**Calculated formation energy, net spin moment per atom and lattice parameter a of crystals of the Cu3Au type**

The table lists the formation energy, net spin moment per atom and lattice parameter a of 6 crystals of the Cu3Au type, calculated with TPSS in VASP.

```json
[
  {"crystal": "VAu3", "formation energy (eV/atom)": 0.096, "net moment per atom (μB)": 0.86, "a (Å)": 4.0853},
  {"crystal": "MnNi3", "formation energy (eV/atom)": -0.124, "net moment per atom (μB)": 1.23, "a (Å)": 3.5274},
  {"crystal": "Ni3Pt", "formation energy (eV/atom)": -0.061, "net moment per atom (μB)": 0.63, "a (Å)": 3.6210},
  {"crystal": "TiCu3", "formation energy (eV/atom)": 0.134, "net moment per atom (μB)": 0.29, "a (Å)": 3.7426},
  {"crystal": "FeNi3", "formation energy (eV/atom)": -0.085, "net moment per atom (μB)": 1.20, "a (Å)": 3.5033},
  {"crystal": "TiAg3", "formation energy (eV/atom)": 0.216, "net moment per atom (μB)": 0.54, "a (Å)": 4.1163}
]
```

The largest lattice parameter a in the table belongs to TiAg3 (4.1163 Å), the smallest to FeNi3 (3.5033 Å). In this table, formation energy and lattice parameter a tend to rise together. TiCu3 has a higher formation energy than VAu3 (0.134 eV/atom against 0.096 eV/atom), yet its lattice parameter a is smaller: 3.7426 Å against 4.0853 Å. Averaged over the 3 crystals that contain nickel, the lattice parameter a is 3.5506 Å, compared with 3.9814 Å for the rest.